**Electron affinity and ionisation energy of films with (11-20) faces**

The table below gives the electron affinity and ionisation energy of 11 films with (11-20) faces. All values were obtained from PBE+D3 calculations carried out in CP2K.

```
crystal,crystal structure,film,electron affinity (eV),ionisation energy (eV)
BaGeF6(11-20),R-3m,7.5 Å,3.49,9.1
InSb(11-20),wurtzite,11.7 Å,3.89,4.6
Ga2AsN(11-20),R3m,7.3 Å,4.40,4.9
Zn3SeS2(11-20),P3m1,5.8 Å,3.46,5.8
CdPbS2(11-20),R-3m,8.0 Å,3.49,4.7
GaInSbP(11-20),R3m,8.5 Å,3.90,4.9
Ge2SnPb(11-20),P3m1,8.9 Å,4.30,4.5
HgCdTe2(11-20),P3m1,4.6 Å,3.40,5.3
SiGeSn2(11-20),R3m,"8.6 Å, H-capped",3.44,4.3
LaLuO3(11-20),P3m1,5.6 Å,1.35,3.9
CdHgSeS(11-20),R3m,4.3 Å,4.07,5.7
```

No clear relationship between the electron affinity and the ionisation energy is apparent in this table.